Calculated mean nearest-neighbour distance and density for crystals of space group P6_3/mmc that contain silver

For 17 crystals of space group P6_3/mmc that contain silver I give here the mean nearest-neighbour distance and density. The values come from my own calculations with PBEsol, run in GPAW. Unlike the other columns, the mean atomic mass comes from the formula and not from any calculation.

| crystal | mean nearest-neighbour distance (Å) | mean atomic mass (u) | density (g/cm³) |
|---|---|---|---|
| ScAgO2 | 2.065 | 46.2 | 5.669 |
| CaAgAs | 2.769 | 74.3 | 5.674 |
| AgSiB | 2.266 | 48.9 | 5.896 |
| SrAgAs | 2.835 | 90.1 | 6.196 |
| AlAgO2 | 1.967 | 41.7 | 6.277 |
| BaAgAs | 2.911 | 106.7 | 6.587 |
| BaAgSb | 3.043 | 122.3 | 6.676 |
| AgGeB | 2.325 | 63.8 | 7.150 |
| InAgO2 | 2.091 | 63.7 | 7.240 |
| Ga3Ag | 2.884 | 79.3 | 7.489 |
| AgSnB | 2.490 | 79.1 | 7.497 |
| BaAgBi | 3.112 | 151.4 | 7.831 |
| Ag2S | 2.696 | 82.6 | 8.119 |
| LiAg3 | 2.803 | 82.6 | 8.550 |
| Ag3Sb | 2.747 | 111.3 | 9.168 |
| AgPbB | 2.558 | 108.6 | 9.588 |
| InAgAu | 2.771 | 139.9 | 12.612 |

Of the crystals listed, BaAgBi has the largest mean nearest-neighbour distance, 3.112 Å, and AlAgO2 the smallest, 1.967 Å. Where one crystal has a higher mean atomic mass than another, its mean nearest-neighbour distance is usually larger too. The tendency does not hold for Ag3Sb and Ga3Ag: with 111.3 u the mean atomic mass of Ag3Sb is higher than the 79.3 u of Ga3Ag, while the mean nearest-neighbour distance of Ag3Sb, 2.747 Å, is smaller than that of Ga3Ag, 2.884 Å. Another case that does not fit is InAgAu compared with BaAgAs. With 139.9 u against 106.7 u, InAgAu has the higher mean atomic mass, and still its mean nearest-neighbour distance of 2.771 Å is smaller than the 2.911 Å I obtain for BaAgAs. In the series BaAgAs 2.911 Å, BaAgSb 3.043 Å, BaAgBi 3.112 Å a single element is replaced by the next one down its group each time, and each replacement raises the mean nearest-neighbour distance.